### Table of lattice thermal conductivity at 300 K, effective hole mass, Debye temperature and Young's modulus for crystals of space group I-4 that contain sulfur

Below are 7 crystals of space group I-4 that contain sulfur. For each, the lattice thermal conductivity at 300 K, effective hole mass, Debye temperature and Young's modulus are given. The values come from PBEsol calculations in VASP.

<table>
<tr><th>crystal</th><th>lattice thermal conductivity at 300 K (W/(m K))</th><th>hole mass (mₑ)</th><th>elastic Debye temperature (K)</th><th>Young's modulus (GPa)</th></tr>
<tr><td>Ga2HgS4</td><td>3.1</td><td>0.38</td><td>252</td><td>58</td></tr>
<tr><td>BPS4</td><td>16.3</td><td>0.54</td><td>415</td><td>69</td></tr>
<tr><td>LiGeBS4</td><td>8.1</td><td>0.69</td><td>357</td><td>58</td></tr>
<tr><td>ZnGa2S4</td><td>12.8</td><td>0.43</td><td>339</td><td>76</td></tr>
<tr><td>ZnAgPS4</td><td>2.2</td><td>0.72</td><td>263</td><td>46</td></tr>
<tr><td>AlPS4</td><td>5.9</td><td>0.89</td><td>311</td><td>40</td></tr>
<tr><td>LiBePS4</td><td>6.7</td><td>1.14</td><td>374</td><td>51</td></tr>
</table>

- Of all entries, LiBePS4 has the largest effective hole mass: 1.14 mₑ. At the other end is Ga2HgS4, with 0.38 mₑ.
- There is a negative tendency. Where the effective hole mass is larger, the Young's modulus is mostly lower.
- Not every pair fits. For BPS4 the effective hole mass is 0.54 mₑ and the Young's modulus is 69 GPa. For Ga2HgS4 they are 0.38 mₑ and 58 GPa. The Young's modulus of BPS4 is higher, although its effective hole mass is larger.
- Split the table. The 4 crystals that contain phosphorus average 0.82 mₑ in effective hole mass. The others average 0.50 mₑ.

Some of these crystals exist only as calculations. Whether all of them can be made is not shown here.